Crystals of space group I-4m2 and their calculated mean nearest-neighbour distance, effective electron mass and density

Calculated values of the mean nearest-neighbour distance, effective electron mass and density are reported for 10 crystals of space group I-4m2. Quantum ESPRESSO was used throughout, with PBEsol as the method.

| crystal | mean nearest-neighbour distance (Å) | electron mass (mₑ) | density (g/cm³) |
|---|---|---|---|
| Si2C3 | 1.81 | 0.36 | 3.26 |
| Al5SbAs2P2 | 2.44 | 0.36 | 3.39 |
| Al2GaSbP2 | 2.43 | 0.36 | 3.71 |
| Al5SbAs4 | 2.49 | 0.35 | 3.84 |
| Mg4CdO5 | 2.00 | 0.34 | 3.78 |
| Si2SnC3 | 1.95 | 0.29 | 4.85 |
| Mg3Be2Se4S | 2.38 | 0.26 | 3.41 |
| SiGeSn2O8 | 1.76 | 0.22 | 5.81 |
| Cu2AgI3 | 2.61 | 0.14 | 6.02 |
| AlGa2As3 | 2.45 | 0.05 | 4.76 |

Although Si2SnC3 and AlGa2As3 have nearly equal values of the density, 4.85 g/cm³ and 4.76 g/cm³, the effective electron mass is 0.29 mₑ for Si2SnC3 and 0.05 mₑ for AlGa2As3. A tendency for the effective electron mass to be smaller in crystals whose density is higher can be seen in the table. This tendency does not hold for Al5SbAs4 and Mg3Be2Se4S. Although Al5SbAs4 has the higher density of the two (3.84 g/cm³ against 3.41 g/cm³), its effective electron mass, 0.35 mₑ, is larger than that of Mg3Be2Se4S, 0.26 mₑ. When the crystals are grouped, the 3 that contain antimony show a mean effective electron mass of 0.36 mₑ, while the remainder show 0.24 mₑ.